Minimum direct gap and mean nearest-neighbour distance of crystals of two elements: Calculated Values

This table covers 13 crystals of two elements. Their minimum direct gap and mean nearest-neighbour distance come from LDA calculations run in VASP 6.6.1.

| crystal | structure | minimum direct gap (eV) | mean nearest-neighbour distance (Å) |
|---|---|---|---|
| CO2 | P6_422 | 6.3 | 1.38 |
| SiO2 | P6_3/mmc | 5.3 | 1.60 |
| TiO2 | Fd-3m | 3.3 | 1.80 |
| WO3 | P2_1/c | 1.6 | 1.81 |
| HfO2 | P3_121 | 4.4 | 1.92 |
| Ta2O5 | Cmmm | 2.7 | 1.93 |
| CdF2 | fluorite | 3.4 | 2.30 |
| FeSe2 | Pnnm | 0.9 | 2.31 |
| Si11Ge | Pmm2 | 0.5 | 2.35 |
| Si2Ge | I-4m2 | 0.5 | 2.37 |
| La2O3 | R-3c | 3.9 | 2.37 |
| SnS2 | I-42d | 1.4 | 2.40 |
| InSe | P-6m2 | 0.2 | 2.63 |

The largest mean nearest-neighbour distance in the table belongs to InSe, at 2.63 Å, and the smallest to CO2, at 1.38 Å. As the mean nearest-neighbour distance increases, the minimum direct gap mostly decreases.

Compare La2O3 with WO3: the mean nearest-neighbour distance is 2.37 Å against 1.81 Å, while the minimum direct gap is 3.9 eV against 1.6 eV, so La2O3 has the larger minimum direct gap despite the larger mean nearest-neighbour distance. The mean nearest-neighbour distance barely differs between La2O3 (2.37 Å) and SnS2 (2.40 Å), while the minimum direct gap does: 3.9 eV against 1.4 eV.